For 7 crystals of space group I2_12_12_1 that contain sulfur, the formation energy, lattice parameter a and lattice parameter b were calculated with PET-OMAD-S, using UPET 0.3.1, and the results are collected in the following table.

```
crystal  formation energy (eV/atom)   a (Å)  b (Å)
Cd2SeS                       -0.596  5.9517   5.96
MgCdSeS                      -0.951  5.8618   5.86
GeSeS                        -0.276  5.5124   5.73
GaCuSeS                      -0.529  5.4074   5.43
HfSnS4                       -0.843  7.0560   7.07
GaCuTeS                      -0.368  5.6036   5.66
AlAgSeS                      -0.660  5.6711   5.84
```

On the whole, a larger lattice parameter a is accompanied by a larger lattice parameter b, though some exceptions occur. An exception to this is found in GaCuTeS and GeSeS. The lattice parameter a of GaCuTeS is larger (5.6036 Å against 5.5124 Å), yet its lattice parameter b is smaller, at 5.66 Å compared with 5.73 Å. The largest lattice parameter b in the table is found for HfSnS4, at 7.07 Å, and the smallest lattice parameter b for GaCuSeS, at 5.43 Å.